The density and volume per atom listed here for 11 crystals of space group Pm are calculated values. We obtained them with PBE in VASP 6.6.1. No calculation went into the mean atomic mass. It is derived from the formula of each crystal.

<table>
<tr><th>crystal</th><th>density (g/cm³)</th><th>volume per atom (Å³)</th><th>mean atomic mass (u)</th></tr>
<tr><td>SnO2</td><td>5.740</td><td>14.5</td><td>50.24</td></tr>
<tr><td>La3YO6</td><td>6.275</td><td>15.9</td><td>60.16</td></tr>
<tr><td>SiC2</td><td>1.759</td><td>16.4</td><td>17.37</td></tr>
<tr><td>PbO</td><td>10.203</td><td>18.2</td><td>111.60</td></tr>
<tr><td>MoS2</td><td>4.169</td><td>21.3</td><td>53.36</td></tr>
<tr><td>In5Sb2As3</td><td>6.607</td><td>26.2</td><td>104.24</td></tr>
<tr><td>Al4Ir</td><td>3.733</td><td>26.7</td><td>60.03</td></tr>
<tr><td>Na16H</td><td>1.012</td><td>35.6</td><td>21.70</td></tr>
<tr><td>Ca8H</td><td>1.626</td><td>36.5</td><td>35.74</td></tr>
<tr><td>K16H</td><td>0.882</td><td>69.4</td><td>36.86</td></tr>
<tr><td>Rb16H</td><td>1.626</td><td>82.2</td><td>80.50</td></tr>
</table>

As a rule, the volume per atom is smaller where the density is higher. This is a tendency, not a strict law. Compare PbO with SnO2. Although PbO has the higher density (10.203 g/cm³, against 5.740 g/cm³), its volume per atom of 18.2 Å³ is larger than the 14.5 Å³ of SnO2. Why is PbO denser than SnO2 when its volume per atom is larger? Its atoms have a mean mass of 111.60 u, against 50.24 u for SnO2, and that accounts for the difference.

Volumes calculated with PBE tend to be a little larger than measured, which makes the densities slightly too low.